Computed minimum direct gap, birefringence and density for a set of crystals of space group R-3m

Each row of the table corresponds to one of 14 crystals of space group R-3m and gives its minimum direct gap, birefringence and density. The values were calculated with LDA using VASP.

<table>
<tr><th>crystal</th><th>minimum direct gap (eV)</th><th>birefringence, extraordinary less ordinary index</th><th>density (g/cm³)</th></tr>
<tr><td>NaICl2</td><td>2.206</td><td>0.6616</td><td>3.4</td></tr>
<tr><td>CsICl2</td><td>2.391</td><td>0.5068</td><td>4.4</td></tr>
<tr><td>AgBiF4</td><td>2.155</td><td>0.0701</td><td>7.5</td></tr>
<tr><td>LiBiF4</td><td>4.200</td><td>0.0052</td><td>6.3</td></tr>
<tr><td>SrMgO2</td><td>3.739</td><td>0.0026</td><td>4.8</td></tr>
<tr><td>Cs2ICl</td><td>3.842</td><td>0.0000</td><td>4.0</td></tr>
<tr><td>MgZnO2</td><td>3.194</td><td>-0.0190</td><td>5.5</td></tr>
<tr><td>NaBiF4</td><td>4.444</td><td>-0.0325</td><td>6.1</td></tr>
<tr><td>Cs2CdSe2O6</td><td>4.044</td><td>-0.1513</td><td>5.5</td></tr>
<tr><td>Rb2CdSe2O6</td><td>4.122</td><td>-0.1841</td><td>5.0</td></tr>
<tr><td>K2CdSe2O6</td><td>4.149</td><td>-0.2039</td><td>4.4</td></tr>
<tr><td>KLaO2</td><td>3.579</td><td>-0.2097</td><td>5.0</td></tr>
<tr><td>Na2CdSe2O6</td><td>3.920</td><td>-0.2209</td><td>4.4</td></tr>
<tr><td>RbYTe2</td><td>1.903</td><td>-0.4528</td><td>5.1</td></tr>
</table>

Of all entries, NaICl2 has the highest birefringence, at 0.6616, while RbYTe2 has the lowest birefringence, at -0.4528. The birefringences do not follow the minimum direct gaps in any clear way across this set. The birefringence increases throughout the series Na2CdSe2O6 -0.2209, K2CdSe2O6 -0.2039, Rb2CdSe2O6 -0.1841, Cs2CdSe2O6 -0.1513, in which only one element changes, going down its group. Splitting the table into the 3 crystals that contain chlorine and all others gives mean birefringences of 0.3895 and -0.1269, respectively. Volumes calculated with LDA tend to be slightly smaller than measured, which makes the resulting densities slightly too high.